## Crystals that contain ytterbium: formation energy and density

Below are formation energy and density of 7 crystals that contain ytterbium. None of the values is measured. They were computed in the unnamed plane-wave code with r2SCAN. The formula determines the mean atomic mass. No calculation was involved.

```json
[
  {"crystal": "Yb4Se3S", "structure": "Pm-3m", "mean atomic mass (u)": 120, "formation energy (eV/atom)": -2.304, "density (g/cm³)": 8.3},
  {"crystal": "Yb4SeS3", "structure": "Pm-3m", "mean atomic mass (u)": 108, "formation energy (eV/atom)": -2.411, "density (g/cm³)": 8.1},
  {"crystal": "YbSi", "structure": "Cmcm", "mean atomic mass (u)": 101, "formation energy (eV/atom)": -0.731, "density (g/cm³)": 7.7},
  {"crystal": "Yb2SO", "structure": "P4/mmm", "mean atomic mass (u)": 99, "formation energy (eV/atom)": -2.580, "density (g/cm³)": 9.2},
  {"crystal": "YbWSnO6", "structure": "P4mm", "mean atomic mass (u)": 64, "formation energy (eV/atom)": -2.408, "density (g/cm³)": 7.9},
  {"crystal": "YbZrWO6", "structure": "P4mm", "mean atomic mass (u)": 60, "formation energy (eV/atom)": -3.043, "density (g/cm³)": 7.3},
  {"crystal": "YbTiWO6", "structure": "P4mm", "mean atomic mass (u)": 56, "formation energy (eV/atom)": -2.952, "density (g/cm³)": 7.3}
]
```

The formation energy spans from -3.043 eV/atom for YbZrWO6 to -0.731 eV/atom for YbSi. Sorting by formation energy roughly sorts by mean atomic mass too. The crystals with a higher formation energy mostly show a higher mean atomic mass. Not every pair fits. For YbSi, the formation energy is -0.731 eV/atom, higher than the -2.304 eV/atom of Yb4Se3S. Its mean atomic mass of 101 u is lower than the 120 u of Yb4Se3S. Yb4SeS3 and YbWSnO6 match closely in formation energy (-2.411 eV/atom, -2.408 eV/atom). They part clearly in mean atomic mass (108 u, 64 u).